## Films that contain selenium: calculated electron affinity, ionisation energy and band gap

The electron affinity, ionisation energy and band gap shown in the table for 6 films that contain selenium are not measured but computed, using rev-vdW-DF2 as implemented in VASP 6.6.1. Before these calculations, the crystal structures had been relaxed with a different method, namely r2SCAN.

```json
[
  {"crystal": "InAgSe2(110)", "crystal structure": "I-42d", "film": "4.3 Å", "electron affinity (eV)": 4.2, "ionisation energy (eV)": 6.03, "band gap (eV)": 1.798},
  {"crystal": "ZnCdSe2(11-20)", "crystal structure": "P3m1", "film": "6.2 Å", "electron affinity (eV)": 4.2, "ionisation energy (eV)": 6.00, "band gap (eV)": 1.782},
  {"crystal": "CdPbSe2(10-10)", "crystal structure": "P6_3mc", "film": "7.3 Å", "electron affinity (eV)": 4.1, "ionisation energy (eV)": 5.47, "band gap (eV)": 1.372},
  {"crystal": "Ca2TeSe(11-20)", "crystal structure": "R3m", "film": "9.5 Å", "electron affinity (eV)": 3.1, "ionisation energy (eV)": 5.31, "band gap (eV)": 2.219},
  {"crystal": "Ge6TeSe5(010)", "crystal structure": "Cm", "film": "11.9 Å", "electron affinity (eV)": 4.3, "ionisation energy (eV)": 5.14, "band gap (eV)": 0.838},
  {"crystal": "Pb3TeSe2(010)", "crystal structure": "C2/c", "film": "13.2 Å", "electron affinity (eV)": 4.2, "ionisation energy (eV)": 4.90, "band gap (eV)": 0.686}
]
```

Crystals with a higher ionisation energy tend to have a larger band gap as well, although this is a tendency rather than a strict rule. A counterexample is provided by ZnCdSe2(11-20), whose ionisation energy of 6.00 eV is higher than the 5.31 eV of Ca2TeSe(11-20), while its band gap (1.782 eV) is nevertheless smaller than the 2.219 eV of Ca2TeSe(11-20). The 3 crystals that contain tellurium have a mean ionisation energy of 5.12 eV, compared with 5.83 eV for the remaining ones.